Here 7 films with (111) faces that contain tin are listed with surface energy and work function. These values were calculated in GPAW with PBEsol.

```json
[
  {"crystal": "LaSn3(111)", "crystal structure": "Cu3Au type", "film": "13.7 Å", "surface energy (J/m²)": 0.651, "work function (eV)": 3.717},
  {"crystal": "Sn(111)", "crystal structure": "fcc", "film": "8.2 Å", "surface energy (J/m²)": 0.408, "work function (eV)": 3.722},
  {"crystal": "Sc3Sn(111)", "crystal structure": "Cu3Au type", "film": "5.1 Å", "surface energy (J/m²)": 1.201, "work function (eV)": 3.735},
  {"crystal": "Mg3Sn(111)", "crystal structure": "Cu3Au type", "film": "10.3 Å", "surface energy (J/m²)": 0.612, "work function (eV)": 3.773},
  {"crystal": "IrSn2(111)", "crystal structure": "fluorite", "film": "7.3 Å", "surface energy (J/m²)": 0.827, "work function (eV)": 4.452},
  {"crystal": "Nb3Sn(111)", "crystal structure": "Cu3Au type", "film": "7.2 Å", "surface energy (J/m²)": 1.850, "work function (eV)": 4.652},
  {"crystal": "Pd3Sn(111)", "crystal structure": "Cu3Au type", "film": "11.5 Å", "surface energy (J/m²)": 1.409, "work function (eV)": 4.788}
]
```

The surface energy is highest for Nb3Sn(111) (1.850 J/m²). It is lowest for Sn(111) (0.408 J/m²). The surface energy and the work function tend to rise together in this table. One exception is LaSn3(111). Its surface energy of 0.651 J/m² exceeds the 0.408 J/m² of Sn(111). Its work function, 3.717 eV, is nevertheless smaller than the 3.722 eV of Sn(111).